### Crystals with the cubic perovskite structure: band gap and effective electron mass

For 9 crystals with the cubic perovskite structure I calculated band gap and effective electron mass with LDA (VWN). The runs were done in FLEUR, and the results are in the table. Geometries come from an earlier relaxation with PBEsol. Mean atomic mass is fixed by composition and is listed for reference, not as a result. Expect the LDA (VWN) band gaps to be smaller than experiment, as is usual for this method.

```
crystal  band gap (eV)  electron mass (mₑ)  mean atomic mass (u)
BaTiO3             1.8                0.55                    47
CsPbBr3            1.4                0.19                   116
CsCdBr3            0.5                0.13                    97
CsGeBr3            0.4                0.08                    89
SrTiO3             1.8                0.53                    37
CsPbI3             1.2                0.15                   144
CsPbCl3            1.8                0.25                    89
SrSnO3             1.2                0.20                    51
TlPbI3             1.1                0.14                   158
```

Crystals with a larger band gap tend to have a larger effective electron mass as well, though not without exceptions. The tendency breaks for CsPbBr3 and SrSnO3. Although the band gap of CsPbBr3 (1.4 eV) is larger than that of SrSnO3 (1.2 eV), the effective electron mass of CsPbBr3 (0.19 mₑ) is smaller than that of SrSnO3 (0.20 mₑ). Band gap decreases steadily down the group: CsPbCl3 1.8 eV, CsPbBr3 1.4 eV, CsPbI3 1.2 eV.